Maximum atomic spin moments of crystals that contain caesium

The table covers 9 crystals that contain caesium. Their maximum atomic spin moments were not measured but calculated, using r2SCAN as implemented in VASP 6.6.1. The crystal structures had been relaxed with PBE+U before these calculations. The mean atomic mass was worked out from the formula and was not part of the computed results.

| crystal | structure | max. spin moment of an atom (μB) | mean atomic mass (u) |
|---|---|---|---|
| Cs2RbMnF5 | P4/mbm | 4.52 | 56 |
| CsLi2FeO3 | Pmmn | 3.91 | 36 |
| CsRb2FeO3 | C2/m | 3.89 | 58 |
| Cs2FeS2O8 | R-3m | 3.71 | 40 |
| CsCrS2O8 | P321 | 2.81 | 31 |
| CsK2Co2F7 | Fmmm | 2.74 | 38 |
| Cs4K2Co2O5 | C2/m | 2.45 | 62 |
| CsKV2F8 | P4/nmm | 1.85 | 35 |
| CsVF6 | P4_2/mcm | 0.00 | 37 |

The maximum atomic spin moment and the mean atomic mass showed no clear relation in this table. Although CsLi2FeO3 and CsRb2FeO3 were close in maximum atomic spin moment, at 3.91 μB and 3.89 μB, their mean atomic masses of 36 u and 58 u were clearly apart. The mean maximum atomic spin moment was 3.84 μB for the 3 crystals that contain iron and 2.40 μB for the rest. Calculations of this kind do not show whether a crystal can be made, and some of the crystals here exist only on paper.